## A survey of mean nearest-neighbour distance and surface energy in films with (010) faces

Here we compare 7 films with (010) faces in terms of their mean nearest-neighbour distance and surface energy. The values were computed with PW91, using SIESTA.

```
crystal       crystal structure   film  mean nearest-neighbour distance (Å)  surface energy (J/m²)
RuWO4(010)                 Cmmm  6.8 Å                                1.959                    1.1
Au2O3(010)                 Fdd2  6.5 Å                                2.000                    1.2
CoAuSi2(010)             Pmn2_1  5.5 Å                                2.346                    1.3
YPt(010)                   Pnma  9.0 Å                                2.857                    1.5
NiIrGe2(010)             P2_1/m  7.2 Å                                2.402                    1.6
V3Ga(010)                  Cmmm  4.2 Å                                2.433                    1.8
PtIrSi2(010)             P2_1/m  5.3 Å                                2.385                    1.9
```

The mean nearest-neighbour distance is largest for YPt(010) (2.857 Å) and smallest for RuWO4(010) (1.959 Å). As a rule, crystals with a higher surface energy also tend to have a larger mean nearest-neighbour distance, though the tendency is not strict. The tendency breaks down for PtIrSi2(010) and YPt(010): PtIrSi2(010) has the higher surface energy of the two (1.9 J/m² against 1.5 J/m²), yet its mean nearest-neighbour distance (2.385 Å) is smaller than that of YPt(010) (2.857 Å).